Calculated shear modulus, bulk modulus and longitudinal speed of sound of elemental crystals

Calculations with MS2 in VASP gave the shear modulus, bulk modulus and longitudinal speed of sound of 6 elemental crystals, which are listed here.

| crystal | shear modulus (GPa) | bulk modulus (GPa) | longitudinal speed of sound (km/s) |
|---|---|---|---|
| Te (P3_121) | 19.30 | 24.47 | 2.8 |
| Au (fcc) | 24.59 | 180.23 | 3.3 |
| Cu (fcc) | 71.02 | 194.66 | 5.5 |
| V (bcc) | 29.63 | 216.40 | 6.3 |
| Mo (bcc) | 133.13 | 277.83 | 6.7 |
| W (bcc) | 161.27 | 328.25 | 5.3 |

The bulk modulus and the longitudinal speed of sound generally rise together across the table. The tendency does not hold for W and V. Although W has the higher bulk modulus, 328.25 GPa compared with 216.40 GPa, its longitudinal speed of sound of 5.3 km/s is lower than the 6.3 km/s of V. At 6.7 km/s, the longitudinal speed of sound of Mo is the highest in the set. That of Te, 2.8 km/s, is the lowest.